Crystals that contain aluminium: density, effective hole mass and minimum direct gap from calculations

What you see in the table are the density, effective hole mass and minimum direct gap of 17 crystals that contain aluminium, calculated with SCAN using VASP.

| crystal | density (g/cm³) | hole mass (mₑ) | minimum direct gap (eV) |
|---|---|---|---|
| LaLuAl2O6 (R32) | 7.422 | 1.0 | 5.486 |
| KAlSiO4 (P6_3) | 2.626 | 2.0 | 5.256 |
| Al3BN4 (Cm) | 3.318 | 0.8 | 4.529 |
| LaLuAl2O6 (P-3m1) | 6.271 | 2.0 | 4.335 |
| LuScAl2O6 (P2_1/c) | 5.572 | 1.3 | 3.666 |
| LaTiAlPbO6 (F-43m) | 7.515 | 0.9 | 3.128 |
| La2AlBiO6 (P-6m2) | 6.458 | 1.1 | 3.046 |
| AlBiO3 (I4/mcm) | 8.882 | 1.5 | 2.009 |
| YAlAsP (R3m) | 3.430 | 0.4 | 1.974 |
| InAlN2 (P-6m2) | 5.613 | 0.6 | 1.746 |
| InAlN2 (P3m1) | 5.476 | 0.5 | 1.334 |
| Al3InSb4 (P-4m2) | 4.632 | 0.2 | 1.199 |
| AlBAsN (R3m) | 4.269 | 0.3 | 1.077 |
| LuScAl2Se6 (P2_1/c) | 5.363 | 0.4 | 1.011 |
| CaTiAl2O6 (P4/mmm) | 4.173 | 0.6 | 1.003 |
| YScAl2N4 (P4/mmm) | 4.569 | 0.3 | 0.840 |
| AlTlAsP (R3m) | 5.657 | 0.1 | 0.386 |

The minimum direct gap is largest for LaLuAl2O6 (R32) (5.486 eV) and smallest for AlTlAsP (0.386 eV). If you sort by effective hole mass, the minimum direct gap tends to climb along with it. It is a tendency, not a strict rule. AlBiO3 and Al3BN4 go against the trend. AlBiO3 has the larger effective hole mass of the two (1.5 mₑ versus 0.8 mₑ), but its minimum direct gap of 2.009 eV is smaller than the 4.529 eV we get for Al3BN4.